For each of 7 crystals of space group I4/m, the table gives minimum direct gap, volume per atom, formation energy and electronic permittivity. The values come from calculations with r2SCAN, carried out in the unnamed code.

```
crystal    minimum direct gap (eV)  volume per atom (Å³)  formation energy (eV/atom)  electronic relative permittivity
Al2TeSe4                     2.086                 26.92                      −0.726                               7.6
Ca2ZnWO6                     3.457                 11.71                      −2.666                               4.5
Sc4InN5                      1.837                 11.63                      −1.719                               8.7
Ga2Te5                       1.359                 32.81                      −0.299                              12.1
Sr2ZnWO6                     3.651                 12.48                      −2.709                               4.4
Sr2ZrTiO6                    3.135                 12.90                      −3.514                               4.8
Ba4CaO5                      2.572                 19.76                      −2.794                               3.9
```

A higher formation energy mostly goes with a higher electronic permittivity in this set. An exception is Sr2ZnWO6: its formation energy is higher than that of Sr2ZrTiO6 (−2.709 eV/atom against −3.514 eV/atom), but its electronic permittivity is lower (4.4 against 4.8). The highest formation energy in the table belongs to Ga2Te5 (−0.299 eV/atom), the lowest formation energy to Sr2ZrTiO6 (−3.514 eV/atom).